## Results for crystals of space group Pn-3m: density, lattice parameter a and band gap

All values in the table were calculated with optB88-vdW using VASP 6.6.1. They cover the density, lattice parameter a and band gap of 6 crystals of space group Pn-3m.

| crystal | density (g/cm³) | a (Å) | band gap (eV) |
|---|---|---|---|
| Ag2S | 5.2 | 5.42 | 1.57 |
| Cu2Se | 4.8 | 5.24 | 1.55 |
| Cu2S | 4.3 | 4.96 | 1.72 |
| Hg2S | 6.3 | 6.12 | 0.00 |
| Au2S | 9.4 | 5.32 | 1.99 |
| Cu2O | 6.0 | 4.30 | 0.58 |

Sorting by band gap leaves the lattice parameter a without a recognizable pattern. The largest band gap belongs to Au2S and the smallest band gap to Hg2S.